Below are 10 crystals of two elements. For each one the table gives the density and formation energy, as calculated with PBEsol in VASP.

| crystal | density (g/cm³) | formation energy (eV/atom) |
|---|---|---|
| PbO (rock salt) | 10.844 | -1.05 |
| YPd3 (Cu3Au type) | 10.146 | -0.86 |
| CrB (Cmcm) | 6.411 | -0.58 |
| SrPb3 (R-3m) | 9.633 | -0.38 |
| La8Te (P-62m) | 6.762 | -0.30 |
| ZnS3 (P-4m2) | 3.877 | -0.09 |
| PdPt3 (Cmmm) | 19.328 | -0.03 |
| In4Ag3 (Amm2) | 8.819 | -0.01 |
| In4Cu3 (I4/mmm) | 8.216 | 0.05 |
| Re3Mo (P-6m2) | 18.361 | 0.12 |

No clear pattern connects formation energy with density across the table.